For this exercise we computed the density of states near the Fermi level and work function of 8 films with (11-20) faces that contain gold with PBE, using GPAW, and collected the results in the following table.

| crystal | crystal structure | film | DOS within 0.2 eV of the Fermi level (states/eV per atom) | work function (eV) |
|---|---|---|---|---|
| AgAu(11-20) | – | 9 Å, Ag at the surface | 0.32 | 4.6 |
| LiAg2Au3(11-20) | – | 9 Å, Li at the surface | 0.32 | 3.8 |
| CdAg2Au3(11-20) | – | 9 Å, Cd at the surface | 0.33 | 4.2 |
| CuAuSnBi(11-20) | P3m1 | 4.4 Å | 0.36 | 4.3 |
| LuAuGe(11-20) | P6_3mc | 4.4 Å | 0.41 | 4.2 |
| AuGe2SbTe5(11-20) | P3m1 | 8.5 Å | 0.42 | 4.6 |
| InNiAuSn(11-20) | P3m1 | 8.4 Å | 0.60 | 4.4 |
| LiAuSn(11-20) | P6_3/mmc | 4.7 Å | 0.61 | 4.1 |

If we split the table into the 3 crystals that contain tin and the remaining ones, the mean density of states near the Fermi level is 0.52 states/eV per atom for the first group and 0.36 states/eV per atom for the second. For this set of crystals, the density of states near the Fermi level neither rises nor falls in any recognisable way with the work function.